# Maximum shift of a host atom and outward shift of the neighbours of point defects in crystals that contain sulfur

The table lists 10 point defects in crystals that contain sulfur with their maximum shift of a host atom and outward shift of the neighbours. All values were calculated with MACE-MPA-0+D3(BJ) in MACE.

```
crystal,crystal structure,defect,max. shift of a host atom (Å),mean outward shift of neighbours (Å)
Hf3SeS5,P3m1,"Hf vacancy (site 2 of 3), cell of 35 atoms",0.620,0.2
CdS,rock salt,"Cd vacancy, cell of 31 atoms",0.114,0.1
WMoS4,Pm,"S vacancy (site 2 of 4), cell of 35 atoms",0.093,0.1
Ga2SeS,P3m1,"Ga vacancy (site 8 of 8), cell of 47 atoms",1.547,0.1
W2Se3S,P-3m1,"Se vacancy (site 1 of 3), cell of 35 atoms",0.036,0.0
HfSnSe3S,P3m1,"Se-on-Sn antisite, cell of 24 atoms",0.037,0.0
Zn2SeS,P3m1,"S-on-Se antisite (site 2 of 2), cell of 32 atoms",0.100,-0.1
Ga4TeSe2S,P3m1,"Se vacancy (site 1 of 2), cell of 31 atoms",0.100,-0.1
Zn2In2S5,–,"Zn vacancy (site 2 of 2), sheet, cell of 35 atoms",0.212,-0.1
Cd3Hg3Se4S2,P3m1,"S vacancy (next to 4 Cd), cell of 35 atoms",0.894,-0.4
```

The largest maximum shift of a host atom belongs to the Ga vacancy in Ga2SeS, with 1.547 Å. The smallest maximum shift of a host atom belongs to the Se vacancy in W2Se3S, with 0.036 Å. The outward shift of the neighbours says little about the maximum shift of a host atom here. The two do not follow each other in any clear way.